Maximum zone-centre phonon frequency without LO shift and Debye temperature across crystals of four elements

The numbers below are calculated, not measured. They give maximum zone-centre phonon frequency without LO shift and Debye temperature for 13 crystals of four elements, from MACE-MPA-0 runs in MACE.

| crystal | structure | max. phonon at Γ, no LO shift (cm⁻¹) | elastic Debye temperature (K) |
|---|---|---|---|
| CaZnTeSe | P3m1 | 218.3 | 144 |
| ScTaZnRe | F-43m | 219.3 | 306 |
| BeCoNiGe | F-43m | 322.3 | 441 |
| V3Co2NiSi3 | P3m1 | 324.6 | 427 |
| ScCuSO | Pmm2 | 411.7 | 440 |
| Mg2ZnCuO4 | P4/mmm | 459.8 | 608 |
| HfTiCrN3 | P3m1 | 481.2 | 555 |
| Zr2HfNbN4 | R3m | 483.1 | 526 |
| Zr2Hf3CN4 | R3m | 507.8 | 538 |
| HfTaNbN3 | Cm | 636.5 | 544 |
| Sr2TiPbO6 | P4/mmm | 720.6 | 468 |
| MgAl4CdO8 | F-43m | 790.8 | 637 |
| KZr2AlO6 | Fm-3m | 805.3 | 516 |

KZr2AlO6 has the highest maximum zone-centre phonon frequency without LO shift, at 805.3 cm⁻¹. CaZnTeSe has the lowest, at 218.3 cm⁻¹. Crystals with a higher Debye temperature mostly have a higher maximum zone-centre phonon frequency without LO shift as well. It's a tendency, not a rule.

It doesn't hold for every pair. Mg2ZnCuO4 has a Debye temperature of 608 K and Sr2TiPbO6 one of 468 K. Still, the maximum zone-centre phonon frequency without LO shift of Mg2ZnCuO4 (459.8 cm⁻¹) is lower than that of Sr2TiPbO6 (720.6 cm⁻¹). Zr2HfNbN4 and KZr2AlO6 are close in Debye temperature (526 K, 516 K) but not in maximum zone-centre phonon frequency without LO shift (483.1 cm⁻¹, 805.3 cm⁻¹). The mean maximum zone-centre phonon frequency without LO shift is 299.1 cm⁻¹ for the 3 crystals that contain zinc. For all others it is 548.4 cm⁻¹.